**Calculated maximum zone-centre phonon frequency without LO shift, minimum optical phonon frequency and volume per atom of crystals that contain tellurium**

Listed: maximum zone-centre phonon frequency without LO shift, minimum optical phonon frequency and volume per atom of 19 crystals that contain tellurium. All values were calculated with r2SCAN+rVV10 in VASP.

```
crystal	structure	max. phonon at Γ, no LO shift (cm⁻¹)	min. optical phonon at Γ (cm⁻¹)	volume per atom (Å³)
InTe	P-6m2	206.04	17	35.94
BiTeCl	P6_3mc	196.39	20	33.07
Sb2Te3	R-3m	173.27	48	32.96
GeBi2Te4	R3m	178.27	31	32.70
SnSb2Te4	R-3m	168.91	33	32.69
GeBi2Te4	R-3m	152.45	29	32.68
SnTe	Pnma	149.08	19	32.37
SnTe	R3m	70.33	45	32.17
AlGeTe3	P-31m	293.51	54	29.92
In2Ge2Te5	P-3m1	193.11	27	29.36
SiTe2	CdI2 type	327.92	82	28.13
Sn3TeSe5	R3	240.47	58	27.54
Ge2As2Te5	P-3m1	195.58	-74	27.49
ScSbTeSe2	R3m	260.12	48	27.36
TiMoTe4	P-6m2	295.65	22	26.83
Hf2TeSe2S	P3m1	296.66	21	25.78
NiTe2	CdI2 type	224.72	81	22.67
HfSiTe	P4/nmm	330.51	65	22.12
Pt2TeSe2S	P3m1	307.03	32	21.60
```

As a rule, the maximum zone-centre phonon frequency without LO shift falls as the volume per atom rises in this table. Against the tendency, the maximum zone-centre phonon frequency without LO shift of InTe is higher than that of SnTe (R3m) (206.04 cm⁻¹ against 70.33 cm⁻¹), although InTe has the larger volume per atom (35.94 Å³ against 32.17 Å³). The maximum zone-centre phonon frequency without LO shift ranges from 70.33 cm⁻¹ for SnTe (R3m) to 330.51 cm⁻¹ for HfSiTe. The volume per atom of GeBi2Te4 (R3m) (32.70 Å³) is close to that of SnTe (R3m) (32.17 Å³). Their maximum zone-centre phonon frequencies without LO shift, 178.27 cm⁻¹ and 70.33 cm⁻¹, differ clearly. Where a phonon frequency is given as negative in the table, an imaginary frequency is meant, and the structure cannot be taken as stable in this form.